The mean nearest-neighbour distance and effective hole mass of crystals that contain yttrium

What follows is a table of 10 crystals that contain yttrium together with their mean nearest-neighbour distance and effective hole mass. The values are not measured but calculated, using PBE as implemented in VASP. The mean atomic mass in the table is not a result of the calculations but follows directly from the chemical formula.

```
crystal             mean nearest-neighbour distance (Å)  mean atomic mass (u)  hole mass (mₑ)
YTlSeS (R3m)                                       2.92                 101.1           0.312
LuYO3 (R-3c)                                       2.17                  62.4           0.783
Y4ZrHfO10 (Amm2)                                   2.13                  49.1           1.683
Y9Sc2InN12 (C2/m)                                  2.38                  48.9           0.438
Y2TaNbO8 (P-4m2)                                   2.03                  48.3           2.872
Y2BeP2S (P-6m2)                                    2.40                  46.8           0.476
CaYGaO4 (I4mm)                                     2.04                  37.5           1.443
LaY3Al4O12 (Im-3m)                                 2.02                  35.3           0.789
YScAlN3 (Imm2)                                     2.17                  33.8           0.385
YAl4GaN6 (P3m1)                                    1.94                  29.2           0.907
```

The effective hole mass and the mean nearest-neighbour distance tend to run in opposite directions: where the effective hole mass is larger, the mean nearest-neighbour distance is mostly smaller. A departure from this tendency is seen for Y4ZrHfO10 and LaY3Al4O12. Of the two, Y4ZrHfO10 has the larger effective hole mass, 1.683 mₑ compared with 0.789 mₑ, whereas its mean nearest-neighbour distance, 2.13 Å, is larger than the 2.02 Å of LaY3Al4O12. The largest effective hole mass in the table belongs to Y2TaNbO8 and the smallest to YTlSeS, the two values being 2.872 mₑ and 0.312 mₑ.